Calculated densities of states near the Fermi level of crystals that contain nitrogen

The table covers 18 crystals that contain nitrogen. Its columns give the densities of states near the Fermi level, as calculated with LDA in FLEUR MaX-R8.1. The calculations used structures relaxed beforehand with PBE. The mean atomic mass comes from the formula alone, not from the calculations.

```json
[
  {"crystal": "Ti4CN3", "structure": "Pm-3m", "DOS within 0.2 eV of the Fermi level (states/eV per atom)": 0.37, "mean atomic mass (u)": 30.7},
  {"crystal": "Ti3GaN4", "structure": "Pm-3m", "DOS within 0.2 eV of the Fermi level (states/eV per atom)": 0.44, "mean atomic mass (u)": 33.7},
  {"crystal": "Ga2PN", "structure": "R3m", "DOS within 0.2 eV of the Fermi level (states/eV per atom)": 0.08, "mean atomic mass (u)": 46.1},
  {"crystal": "Ge3N2", "structure": "R3m", "DOS within 0.2 eV of the Fermi level (states/eV per atom)": 0.25, "mean atomic mass (u)": 49.2},
  {"crystal": "ZrNb2N3", "structure": "I4/mmm", "DOS within 0.2 eV of the Fermi level (states/eV per atom)": 0.43, "mean atomic mass (u)": 53.2},
  {"crystal": "CdGeN2", "structure": "P3m1", "DOS within 0.2 eV of the Fermi level (states/eV per atom)": 0.13, "mean atomic mass (u)": 53.3},
  {"crystal": "Zr3HfN4", "structure": "Cmmm", "DOS within 0.2 eV of the Fermi level (states/eV per atom)": 0.33, "mean atomic mass (u)": 63.5},
  {"crystal": "HfTiSnN3", "structure": "P3m1", "DOS within 0.2 eV of the Fermi level (states/eV per atom)": 0.10, "mean atomic mass (u)": 64.5},
  {"crystal": "GaInAsN", "structure": "P3m1", "DOS within 0.2 eV of the Fermi level (states/eV per atom)": 0.33, "mean atomic mass (u)": 68.4},
  {"crystal": "AlIn2As2N", "structure": "P3m1", "DOS within 0.2 eV of the Fermi level (states/eV per atom)": 0.12, "mean atomic mass (u)": 70.1},
  {"crystal": "ZrHfN2", "structure": "Pmmn", "DOS within 0.2 eV of the Fermi level (states/eV per atom)": 0.27, "mean atomic mass (u)": 74.4},
  {"crystal": "HfTiN", "structure": "Cmmm", "DOS within 0.2 eV of the Fermi level (states/eV per atom)": 0.47, "mean atomic mass (u)": 80.1},
  {"crystal": "TiWN", "structure": "P31m", "DOS within 0.2 eV of the Fermi level (states/eV per atom)": 0.43, "mean atomic mass (u)": 81.9},
  {"crystal": "Hf3RuN4", "structure": "R-3m", "DOS within 0.2 eV of the Fermi level (states/eV per atom)": 0.24, "mean atomic mass (u)": 86.6},
  {"crystal": "Hf3InN4", "structure": "Pm-3m", "DOS within 0.2 eV of the Fermi level (states/eV per atom)": 0.28, "mean atomic mass (u)": 88.3},
  {"crystal": "HfN", "structure": "NiAs type", "DOS within 0.2 eV of the Fermi level (states/eV per atom)": 0.37, "mean atomic mass (u)": 96.2},
  {"crystal": "TaN", "structure": "WC type", "DOS within 0.2 eV of the Fermi level (states/eV per atom)": 0.04, "mean atomic mass (u)": 97.5},
  {"crystal": "Hf3N2", "structure": "R3m", "DOS within 0.2 eV of the Fermi level (states/eV per atom)": 0.60, "mean atomic mass (u)": 112.7}
]
```

Knowing the density of states near the Fermi level of a crystal in this table says little about its mean atomic mass.